# Computed volumes per atom for crystals of space group P1

Computed with PBE (VASP): volumes per atom for 12 crystals of space group P1. Mean atomic masses are from the formulas, not from the runs.

| crystal | mean atomic mass (u) | volume per atom (Å³) |
|---|---|---|
| SmH3 | 38 | 9.86 |
| AlNi | 43 | 12.60 |
| AlGa3N2 | 44 | 14.24 |
| Li3ZrN | 25 | 14.46 |
| AlB2As3 | 46 | 16.95 |
| Mg3Be | 20 | 18.63 |
| ZrS | 62 | 18.97 |
| Mg5ZnBe4Te8Se2 | 70 | 27.42 |
| BeSn2S3 | 57 | 28.06 |
| In2S | 87 | 28.22 |
| Sb | 122 | 30.16 |
| GeCl3 | 45 | 37.96 |

GeCl3 has the largest volume per atom (37.96 Å³), SmH3 the smallest (9.86 Å³). Where the volume per atom is larger, the mean atomic mass is mostly higher as well. An exception: GeCl3 has a larger volume per atom than Mg5ZnBe4Te8Se2 (37.96 Å³, 27.42 Å³), and still its mean atomic mass is lower (45 u, 70 u). AlNi and Mg3Be go against the trend too. The volume per atom is larger for Mg3Be (18.63 Å³ against 12.60 Å³), but the mean atomic mass of Mg3Be is lower (20 u against 43 u). The volume per atom of Mg3Be and ZrS is nearly the same, 18.63 Å³ vs 18.97 Å³, while the mean atomic mass is 20 u vs 62 u. The volume per atom averages 14.60 Å³ over the 3 crystals that contain aluminium and 23.75 Å³ over the rest. PBE tends to overestimate volumes slightly, so the densities here are likely slightly low.